For 7 films with (11-20) faces that contain arsenic we list here the band gap, ionisation energy and electron affinity, which were obtained from calculations with HSEsol, carried out in VASP 6.6.1. It should be said that the structures were not relaxed in these calculations but had been relaxed beforehand with PBE.

| crystal | crystal structure | film | band gap (eV) | ionisation energy (eV) | electron affinity (eV) |
|---|---|---|---|---|---|
| ZnSnAs2(11-20) | P3m1 | 4.2 Å | 1.928 | 5.84 | 3.917 |
| GaIn2SbAs2(11-20) | P3m1 | 4.4 Å | 1.896 | 5.49 | 3.591 |
| AlIn2As3(11-20) | P3m1 | 8.5 Å | 1.688 | 5.56 | 3.868 |
| B2SbAs(11-20) | P3m1 | 3.6 Å | 1.665 | 5.77 | 4.106 |
| In2SbAs(11-20) | P3m1 | 9.1 Å | 1.374 | 5.34 | 3.964 |
| Al3As2P(11-20) | P3m1 | 6.0 Å | 0.959 | 5.93 | 4.975 |
| Cd2Si2BiAs3(11-20) | – | 8 Å, Bi at the surface | 0.684 | 4.81 | 4.128 |

Comparing the band gap with the electron affinity, one finds that a larger band gap goes with a smaller electron affinity in most of the table. Compare ZnSnAs2(11-20) and GaIn2SbAs2(11-20). Although the band gap of ZnSnAs2(11-20) is larger (1.928 eV against 1.896 eV), its electron affinity (3.917 eV) is larger than the 3.591 eV of GaIn2SbAs2(11-20). The 3 crystals that contain indium have a mean electron affinity of 3.808 eV, whereas the others average 4.281 eV.